## Data memo: volume per atom and lattice parameter c of crystals of space group Pca2_1 that contain oxygen

Below are calculated values of volume per atom and lattice parameter c for 11 crystals of space group Pca2_1 that contain oxygen. All calculations used MACE-MPA-0 in MACE 0.3.16.

```
crystal  volume per atom (Å³)   c (Å)
TiNbO4                  11.93  5.6285
CdSnO3                  12.87  5.5831
LiSnNO                  13.50  5.4427
MgSnO3                  11.30  5.4148
ZnSnO3                  11.54  5.3301
CuSnO3                  11.29  5.3110
ZrO2                    11.82  5.1744
ZnAlNO                  11.36  5.1588
HfO2                    11.24  5.0866
LiGeNO                  11.36  5.0417
LiSiNO                  10.12  4.7848
```

- Crystals with a larger lattice parameter c mostly have a larger volume per atom as well.
- The tendency does not hold for MgSnO3 and ZrO2. Although MgSnO3 has the larger lattice parameter c, 5.4148 Å against 5.1744 Å, its volume per atom of 11.30 Å³ is smaller than the 11.82 Å³ of ZrO2.
- CuSnO3 also runs against the tendency. Its lattice parameter c is larger than that of LiGeNO (5.3110 Å against 5.0417 Å), yet its volume per atom is smaller than that of LiGeNO (11.29 Å³ against 11.36 Å³).